Listed below are the calculated elastic constant C11, lattice parameter a and elastic constant C13 of 6 crystals of space group P-6m2 that contain selenium. All values come from SevenNet-l3i5+D3(BJ) calculations carried out in SevenNet 0.13.0.

| crystal | C11 (GPa) | a (Å) | C13 (GPa) |
|---|---|---|---|
| WTeSe | 126.48 | 3.3931 | 18.10 |
| WMoSe2S2 | 172.17 | 3.2212 | 17.54 |
| MoTeSe | 118.49 | 3.3911 | 14.88 |
| GaInSeS | 75.00 | 3.8308 | 14.40 |
| In2SeS | 68.39 | 3.9705 | 16.31 |
| GaInSe2 | 64.99 | 3.9124 | 13.91 |

The table shows a tendency for the lattice parameter a to be smaller in crystals whose elastic constant C11 is higher. An exception is found in WTeSe and MoTeSe: although the elastic constant C11 of WTeSe is higher (126.48 GPa against 118.49 GPa), its lattice parameter a is larger than that of MoTeSe (3.3931 Å against 3.3911 Å).

The 3 crystals that contain indium have a mean lattice parameter a of 3.9046 Å, while the others have a mean of 3.3351 Å. Among these crystals, the lattice parameter a of In2SeS is the largest, at 3.9705 Å. That of WMoSe2S2 is the smallest, at 3.2212 Å.